Calculations with PBE in Quantum ESPRESSO 7.5 give the Fermi velocity, lattice parameter b and lattice parameter a of the 9 crystals of space group Pmmm collected in the table.

| crystal | mean Fermi velocity (×10⁵ m/s) | b (Å) | a (Å) |
|---|---|---|---|
| Ni2AuIr | 2.20 | 3.579 | 2.7314 |
| MnFePt2 | 3.51 | 3.695 | 2.7776 |
| TiAlCoNi | 3.12 | 4.120 | 2.8750 |
| TiCoRuMo | 3.51 | 4.008 | 3.4846 |
| ZrWSi2 | 5.47 | 3.924 | 3.5375 |
| TaCoCuIr | 4.31 | 3.853 | 3.5593 |
| AlCuAgPt | 6.93 | 3.904 | 3.6308 |
| TaCoRuMo | 4.33 | 3.904 | 3.7104 |
| ZrTaSi2 | 5.71 | 3.805 | 3.7422 |

No crystal in the table exceeds AlCuAgPt in Fermi velocity, which reaches 6.93 ×10⁵ m/s there, and none falls below Ni2AuIr, at 2.20 ×10⁵ m/s. Crystals with a larger lattice parameter a mostly have a higher Fermi velocity as well. Not every pair fits, however. For TiAlCoNi and MnFePt2 the lattice parameter a is 2.8750 Å and 2.7776 Å, and the Fermi velocity is 3.12 ×10⁵ m/s and 3.51 ×10⁵ m/s, so the larger lattice parameter a here goes with the lower Fermi velocity.